**Calculated formation energy, density and volume per atom of crystals of three elements**

The table holds formation energy, density and volume per atom for 15 crystals of three elements. The values come from optB88-vdW calculations run in VASP. The formula alone determines the mean atomic mass given in the table.

| crystal | structure | formation energy (eV/atom) | density (g/cm³) | volume per atom (Å³) | mean atomic mass (u) |
|---|---|---|---|---|---|
| TaInO4 | P2/c | -2.6341 | 8.0 | 12.382 | 60 |
| GeSn3O8 | Immm | -1.8442 | 6.5 | 11.774 | 46 |
| MgBi2O6 | C2/m | -1.3219 | 7.1 | 14.005 | 60 |
| Mg4TeSe3 | P-43m | -1.2422 | 3.4 | 28.256 | 58 |
| AlBN2 | P-6m2 | -0.6380 | 2.4 | 11.383 | 16 |
| Al2CoNi | Heusler | -0.6164 | 6.0 | 11.823 | 43 |
| Zr2AlSb3 | P-4m2 | -0.5778 | 6.9 | 23.024 | 96 |
| NbBiCl | P3m1 | -0.5310 | 7.8 | 23.807 | 112 |
| LaNi4Pt | Cmmm | -0.4957 | 10.4 | 15.165 | 95 |
| Ga2TeSe | R3m | -0.4399 | 5.1 | 28.323 | 87 |
| NbVC2 | P-6m2 | -0.4230 | 5.8 | 12.050 | 42 |
| Ga4PN3 | P-43m | -0.3646 | 5.3 | 13.745 | 44 |
| Al2CuAu | P3m1 | -0.0935 | 8.2 | 15.841 | 79 |
| Fe2CoPt | P-6m2 | 0.0397 | 11.8 | 12.857 | 91 |
| NbSiC2 | P3m1 | 0.0642 | 4.8 | 12.456 | 36 |

Volume per atom ranges from 11.383 Å³ for AlBN2 to 28.323 Å³ for Ga2TeSe. Where the mean atomic mass is higher, the volume per atom is mostly larger too.

Compare Fe2CoPt with Mg4TeSe3: mean atomic mass 91 u against 58 u, volume per atom 12.857 Å³ against 28.256 Å³. The mean atomic mass of Fe2CoPt is higher, yet its volume per atom is smaller. GeSn3O8 and NbSiC2 also break the trend. GeSn3O8 has the higher mean atomic mass, 46 u against 36 u, yet its volume per atom is smaller than that of NbSiC2, 11.774 Å³ against 12.456 Å³. Nearly equal mean atomic mass does not mean nearly equal volume per atom. For Zr2AlSb3 and LaNi4Pt the mean atomic mass is 96 u and 95 u, the volume per atom 23.024 Å³ and 15.165 Å³.